Crystals that contain scandium, with calculated band gap, volume per atom and density

Using GPAW and PW91, the band gap, volume per atom and density were calculated for 11 crystals that contain scandium. The results are tabulated below. The mean atomic mass column follows from the formula of each crystal and is included for reference.

\begin{tabular}{lrrrrr}
\hline
crystal & structure & band gap (eV) & mean atomic mass (u) & volume per atom (Å³) & density (g/cm³) \\
\hline
ScTe & NiAs type & 0.00 & 86.3 & 25.6 & 5.597 \\
Lu2ScAlO6 & P4/mmm & 2.75 & 51.8 & 11.3 & 7.581 \\
ScIn3O6 & R3 & 2.08 & 48.5 & 12.8 & 6.295 \\
KScSn2O6 & Pmm2 & 1.57 & 41.7 & 13.9 & 4.998 \\
ScInO3 & R3c & 2.78 & 41.6 & 12.5 & 5.530 \\
ScAlInN3 & P3m1 & 1.70 & 38.1 & 11.0 & 5.779 \\
Sc2CdO4 & spinel & 2.82 & 38.0 & 13.2 & 4.782 \\
Sc2AlInN4 & P3m1 & 1.68 & 36.0 & 13.8 & 4.320 \\
ScGaN2 & P3m1 & 2.04 & 35.7 & 13.3 & 4.463 \\
ScAl3 & Cu3Au type & 0.00 & 31.5 & 17.3 & 3.015 \\
ScN & rock salt & 0.00 & 29.5 & 11.4 & 4.288 \\
\hline
\end{tabular}

Among the crystals listed, Lu2ScAlO6 has the highest density, at 7.581 g/cm³, while ScAl3 has the lowest, at 3.015 g/cm³. Crystals with a higher mean atomic mass tend to have a higher density as well, although the trend is not without exceptions. A case that does not fit is the comparison of ScTe (mean atomic mass 86.3 u, density 5.597 g/cm³) with ScIn3O6 (mean atomic mass 48.5 u, density 6.295 g/cm³), where the higher mean atomic mass is accompanied by a lower density. Although the atoms of ScTe are heavier, ScTe is the less dense of the two because they take up more room, with a volume per atom of 25.6 Å³ against 12.8 Å³ for ScIn3O6. Density is the mean atomic mass divided by the volume per atom, so the larger volume accounts for the difference. For the 5 entries that contain oxygen, the density averages 5.837 g/cm³. The corresponding mean for the other entries is 4.577 g/cm³.